Calculations with AM05 in SIESTA provided the density of states near the Fermi level, formation energy, density and mean nearest-neighbour distance of the 11 crystals that contain scandium listed here.

| crystal | DOS within 0.2 eV of the Fermi level (states/eV per atom) | formation energy (eV/atom) | density (g/cm³) | mean nearest-neighbour distance (Å) |
|---|---|---|---|---|
| NaSc2CuTe4 (P4/mmm) | 0.27 | -0.7495 | 5.68 | 2.9081 |
| CuScO2 (P4/mmm) | 0.29 | -1.8838 | 5.64 | 2.0311 |
| ScTiBi2O6 (Amm2) | 0.30 | -2.2135 | 7.50 | 1.9992 |
| Sc3InN (Pm-3m) | 0.46 | -1.2797 | 5.03 | 2.3998 |
| ScV2N2Cl (P-6m2) | 0.63 | -1.2581 | 4.87 | 2.0655 |
| ScV2IN2 (P-6m2) | 0.71 | -0.8991 | 6.10 | 2.1401 |
| ScCu (Cmcm) | 0.77 | -0.1897 | 5.33 | 2.6455 |
| Sc2Al (P6_3/mmc) | 1.22 | -0.3465 | 3.11 | 2.8881 |
| Sc2In (P6_3/mmc) | 1.34 | -0.4149 | 5.03 | 2.9652 |
| Sc2Tl (P6_3/mmc) | 1.41 | -0.3209 | 7.18 | 2.9711 |
| Sc2Pb (P6_3/mmc) | 1.63 | -0.3982 | 7.15 | 2.9849 |

Crystals with a higher formation energy mostly have a higher density of states near the Fermi level as well. NaSc2CuTe4 does not follow this tendency: its formation energy is higher than that of Sc3InN (-0.7495 eV/atom compared with -1.2797 eV/atom), yet its density of states near the Fermi level is lower (0.27 states/eV per atom compared with 0.46 states/eV per atom). A mean density of states near the Fermi level of 0.44 states/eV per atom is found for the 3 crystals that contain copper, against 0.96 states/eV per atom for the remaining ones.